**Crystals that contain oxygen compared by longitudinal speed of sound, Poisson's ratio, transverse speed of sound and Young's modulus**

The table below gathers 8 crystals that contain oxygen and gives their longitudinal speed of sound, Poisson's ratio, transverse speed of sound and Young's modulus, all calculated with MACE-MPA-0 in MACE 0.3.16.

```
crystal             longitudinal speed of sound (km/s)  Poisson's ratio  transverse speed of sound (km/s)  Young's modulus (GPa)
Ca2TiRuO6 (P4/mmm)                                7.70           0.3281                             3.893                 182.02
GeSnO3 (Cm)                                       3.84           0.2392                             2.249                  67.74
ZnCdO2 (P4/mmm)                                   5.47           0.3394                             2.698                 140.88
SnO2 (Pbca)                                       6.21           0.3005                             3.314                 182.20
Y2ScAlO6 (Cm)                                     5.86           0.2964                             3.154                 104.40
TiInO3 (R3c)                                      6.15           0.3544                             2.922                 136.80
BiSbO4 (Cmmm)                                     5.46           0.3263                             2.773                 151.15
Zn2HgO3 (P3m1)                                    4.33           0.3865                             1.862                  71.20
```

Broadly speaking, a higher transverse speed of sound goes hand in hand with a higher longitudinal speed of sound in this table. Not every crystal follows suit. Although GeSnO3 exceeds Zn2HgO3 in transverse speed of sound, with 2.249 km/s against 1.862 km/s, its longitudinal speed of sound of 3.84 km/s is lower than that of Zn2HgO3, which is 4.33 km/s. Of all the crystals listed, Ca2TiRuO6 has the highest transverse speed of sound, namely 3.893 km/s, and Zn2HgO3 the lowest, namely 1.862 km/s.